Tellurium vacancies in crystals that contain tellurium and their calculated outward shift of the neighbours and gap between filled and empty levels

Calculations with PBE in CP2K give the outward shift of the neighbours and gap between filled and empty levels listed below for 7 tellurium vacancies in crystals that contain tellurium.

<table>
<tr><th>crystal</th><th>crystal structure</th><th>defect</th><th>mean outward shift of neighbours (Å)</th><th>gap between filled and empty levels (eV)</th></tr>
<tr><td>InBi2SbTe6</td><td>–</td><td>Te vacancy (next to 2 Bi and 1 In), sheet, cell of 19 atoms</td><td>0.04</td><td>0.1</td></tr>
<tr><td>Hg3Te2S</td><td>P3m1</td><td>Te vacancy (site 1 of 2), cell of 23 atoms</td><td>0.55</td><td>0.0</td></tr>
<tr><td>GeBiSbTe4</td><td>–</td><td>Te vacancy (next to 3 Bi and 3 Ge), sheet, cell of 27 atoms</td><td>-0.06</td><td>0.4</td></tr>
<tr><td>Sb4Te5Se</td><td>–</td><td>Te vacancy (site 2 of 3), sheet, cell of 19 atoms</td><td>-0.06</td><td>0.3</td></tr>
<tr><td>Sb2TeSeS</td><td>–</td><td>Te vacancy (6-fold site), sheet, cell of 19 atoms</td><td>-0.09</td><td>0.9</td></tr>
<tr><td>Cd2TeSe</td><td>P-4m2</td><td>Te vacancy, cell of 31 atoms</td><td>-0.12</td><td>0.9</td></tr>
<tr><td>BiSbTe2Se</td><td>–</td><td>Te vacancy (next to 1 Bi and 2 Sb), sheet, cell of 19 atoms</td><td>-0.08</td><td>0.4</td></tr>
</table>

Among these crystals, the outward shift of the neighbours of the Te vacancy in Hg3Te2S is the largest, at 0.55 Å. That of the Te vacancy in Cd2TeSe is the smallest, at -0.12 Å. In most cases, the crystals with a larger gap between filled and empty levels are those with a smaller outward shift of the neighbours.